## Calculated ionisation energy and band gap of films that contain bismuth

This table gives calculated values, not measured ones: the ionisation energy and band gap of 6 films that contain bismuth, obtained with LDA in CP2K 2026.2. Before these calculations, we relax all crystal structures with PBEsol.

| crystal | crystal structure | film | ionisation energy (eV) | band gap (eV) |
|---|---|---|---|---|
| Ga3Bi2P(100) | Imm2 | 8.5 Å | 4.638 | 0.58 |
| Tl2BiSbSe4(010) | C2/m | 8.4 Å | 4.803 | 0.99 |
| NaBiTe2(11-20) | R3m | 7.9 Å | 5.095 | 0.84 |
| TiAlBi2O6(11-20) | R-3 | 11.1 Å | 5.041 | 0.99 |
| Ga2In2BiP3(010) | Cm | 10.2 Å | 4.881 | 0.63 |
| BiVO4(001) | I4_1/a | 11.6 Å | 7.508 | 2.08 |

BiVO4(001) has the highest ionisation energy in the table, at 7.508 eV, and Ga3Bi2P(100) the lowest, at 4.638 eV. A higher ionisation energy tends to go with a larger band gap in this table. The tendency does not hold between NaBiTe2(11-20) and Tl2BiSbSe4(010): the ionisation energy is 5.095 eV for NaBiTe2(11-20) and 4.803 eV for Tl2BiSbSe4(010), but the band gap is 0.84 eV for NaBiTe2(11-20) and 0.99 eV for Tl2BiSbSe4(010), so NaBiTe2(11-20) has the smaller band gap.